For 9 crystals that contain titanium, the volume per atom, formation energy, density and density of states near the Fermi level given below were calculated with PBE using GPAW.

| crystal | structure | volume per atom (Å³) | formation energy (eV/atom) | density (g/cm³) | DOS within 0.2 eV of the Fermi level (states/eV per atom) |
|---|---|---|---|---|---|
| TiTa | R-3m | 18.082 | 0.1405 | 10.506 | 1.547 |
| TiAg | CsCl type | 17.658 | 0.1239 | 7.323 | 0.898 |
| Ti2Ni | antifluorite | 16.664 | 0.0415 | 5.130 | 1.825 |
| TiAl4 | C2/m | 16.262 | −0.1890 | 3.182 | 0.496 |
| TiAl6Mo | C2/m | 15.466 | −0.3645 | 4.103 | 0.260 |
| TiNbAl2Ru4 | P4/mmm | 14.441 | −0.6945 | 8.610 | 0.568 |
| TiTa2C3 | Immm | 10.909 | −0.7874 | 11.310 | 0.309 |
| ZrTiSi2 | Pmc2_1 | 16.442 | −0.8242 | 4.930 | 0.312 |
| Y2MgTiS6 | P-6m2 | 23.485 | −1.5688 | 3.128 | 0.470 |

The formation energy and the density of states near the Fermi level tend to rise together: a higher formation energy usually means a higher density of states near the Fermi level. For TiAl6Mo and Y2MgTiS6, the formation energy is −0.3645 eV/atom and −1.5688 eV/atom, and the density of states near the Fermi level is 0.260 states/eV per atom and 0.470 states/eV per atom. Here the crystal with the higher formation energy has the lower density of states near the Fermi level, against the tendency. Of all entries, TiTa has the highest formation energy (0.1405 eV/atom) and Y2MgTiS6 has the lowest (−1.5688 eV/atom).